**Calculated band gap and mean nearest-neighbour distance of crystals of space group Cmcm**

For 7 crystals of space group Cmcm we have calculated the band gap and mean nearest-neighbour distance with vdW-DF-cx, using SIESTA 5.4.2, and the results are collected in the following table. The mean atomic mass needs no calculation of this kind, since the formula determines it.

| crystal | mean atomic mass (u) | band gap (eV) | mean nearest-neighbour distance (Å) |
|---|---|---|---|
| LiNbSe2O7 | 33.62 | 2.314 | 1.852 |
| CsYHgS3 | 86.43 | 2.116 | 2.725 |
| TaNbS5 | 62.02 | 0.000 | 2.313 |
| ZrSi2 | 49.13 | 0.000 | 2.585 |
| ZrTiGe | 70.57 | 0.000 | 2.670 |
| TiSi2 | 34.68 | 0.000 | 2.505 |
| HfSi2 | 78.22 | 0.000 | 2.573 |

The largest mean nearest-neighbour distance in the table belongs to CsYHgS3 (2.725 Å), the smallest to LiNbSe2O7 (1.852 Å). A larger mean nearest-neighbour distance mostly goes together with a higher mean atomic mass in this table, although some crystals depart from this. ZrSi2 is an exception: its mean nearest-neighbour distance is larger than that of TaNbS5 (2.585 Å against 2.313 Å), yet its mean atomic mass is lower, 49.13 u against 62.02 u.